# Minimum direct gaps of crystals of space group Cm

The following table collects calculated minimum direct gaps for 8 crystals of space group Cm. We obtain them with optB86b-vdW in VASP 6.6.1. r2SCAN provides the relaxed crystal structures that these calculations start from. The calculations do not produce the mean atomic mass. It follows from the formula.

| crystal | mean atomic mass (u) | minimum direct gap (eV) |
|---|---|---|
| ScAl3O6 | 22.19 | 4.310 |
| ScGa3O6 | 35.01 | 2.853 |
| ScIn3O6 | 48.54 | 2.012 |
| Al3Ga5As8 | 64.31 | 0.785 |
| Ge2SnSe3 | 83.48 | 0.360 |
| Ge2SnTe2Se | 99.69 | 0.422 |
| Ge2PbTe2Se | 114.44 | 0.645 |
| Zn2CdHgTe4 | 119.27 | 0.275 |

The smallest minimum direct gap belongs to Zn2CdHgTe4 (0.275 eV), the largest minimum direct gap to ScAl3O6 (4.310 eV). As a rule, the minimum direct gap is smaller where the mean atomic mass is higher. Ge2PbTe2Se runs against this tendency: its mean atomic mass is higher than that of Ge2SnSe3 (114.44 u against 83.48 u), yet its minimum direct gap is larger (0.645 eV against 0.360 eV).